We calculate the maximum atomic spin moment, change in volume per atom, maximum gap near the Fermi level and distance to the site's neighbours of 7 nitrogen-doped crystals that contain oxygen with LDA, using Quantum ESPRESSO 7.5, and collect the results in the table below.

| crystal | crystal structure | defect | max. spin moment of an atom (μB) | change in volume (%) | max. gap near the Fermi level (eV) | mean distance to neighbours (Å) |
|---|---|---|---|---|---|---|
| HfSn3O8 | C2/m | N-doped, cell of 24 atoms | 0.652 | 0.97 | 1.41 | 2.09 |
| Zr3HfO8 | Pmm2 | N-doped, cell of 24 atoms | 0.492 | 0.60 | 2.78 | 2.42 |
| ZrHf2TiO8 | P-4m2 | N-doped, cell of 24 atoms | 0.471 | 0.61 | 1.57 | 2.03 |
| SbPO5 | C2/c | N-doped, cell of 28 atoms | 0.463 | 0.69 | 1.84 | 1.62 |
| AlGaIn2O6 | P-6m2 | N-doped, cell of 40 atoms | 0.417 | 0.43 | 1.52 | 1.89 |
| NbAlO4 | Cmmm | N-doped, cell of 24 atoms | 0.357 | 0.65 | 1.15 | 1.96 |
| Si2CO6 | C2 | N-doped, cell of 36 atoms | 0.222 | 1.79 | 2.20 | 1.54 |

The distance to the site's neighbours and the maximum atomic spin moment tend to move together: where the distance to the site's neighbours is larger, the maximum atomic spin moment is usually larger too. A case that does not fit is the comparison of N-doped NbAlO4 (distance to the site's neighbours 1.96 Å, maximum atomic spin moment 0.357 μB) with N-doped SbPO5 (distance to the site's neighbours 1.62 Å, maximum atomic spin moment 0.463 μB), where the larger distance to the site's neighbours is accompanied by a smaller maximum atomic spin moment. N-doped Zr3HfO8 has the largest distance to the site's neighbours in the table (2.42 Å), and N-doped Si2CO6 has the smallest distance to the site's neighbours (1.54 Å).